### Crystals with the antifluorite structure compared by maximum zone-centre phonon frequency without LO shift, lattice parameter a and minimum optical phonon frequency

The table below gives the calculated maximum zone-centre phonon frequency without LO shift, lattice parameter a and minimum optical phonon frequency of 12 crystals with the antifluorite structure, obtained with MACE-MPA-0 in MACE. Unlike the other columns, the mean atomic mass comes straight from the formula rather than from the calculations.

```
crystal  max. phonon at Γ, no LO shift (cm⁻¹)  a (Å)  mean atomic mass (u)  min. optical phonon at Γ (cm⁻¹)
Al2Ni                                  302.06   5.67                 37.55                              243
Al2Co                                  280.35   5.62                 37.63                              225
Mg2Ge                                  230.93   6.39                 40.41                              208
Ti2Ni                                  204.60   5.80                 51.48                              173
Al2Rh                                  297.58   5.87                 52.29                              228
Rb2S                                   130.73   7.82                 67.67                               76
Zn2Ge                                  157.10   6.03                 67.80                              118
Al2Ir                                  312.05   5.89                 82.06                              221
Ir2N                                   164.72   5.24                132.82                             -431
Ir2P                                   299.33   5.55                138.47                              184
In2Pt                                  129.77   6.48                141.57                              127
Ir2Sb                                  202.43   6.04                168.73                              140
```

Of these crystals, Al2Ni has the highest minimum optical phonon frequency, at 243 cm⁻¹, whilst Ir2N has the lowest minimum optical phonon frequency, at -431 cm⁻¹. On the whole, the maximum zone-centre phonon frequency without LO shift is higher where the minimum optical phonon frequency is higher. The tendency does not hold for In2Pt against Ir2N: the minimum optical phonon frequency is higher for In2Pt (127 cm⁻¹ against -431 cm⁻¹), whereas its maximum zone-centre phonon frequency without LO shift is lower (129.77 cm⁻¹ against 164.72 cm⁻¹). The series Al2Co 225 cm⁻¹, Al2Rh 228 cm⁻¹, Al2Ir 221 cm⁻¹ changes one element down a group, but the minimum optical phonon frequency neither rises nor falls throughout. In the table of phonon frequencies, a negative value stands for an imaginary frequency, which means the structure is not stable in this form.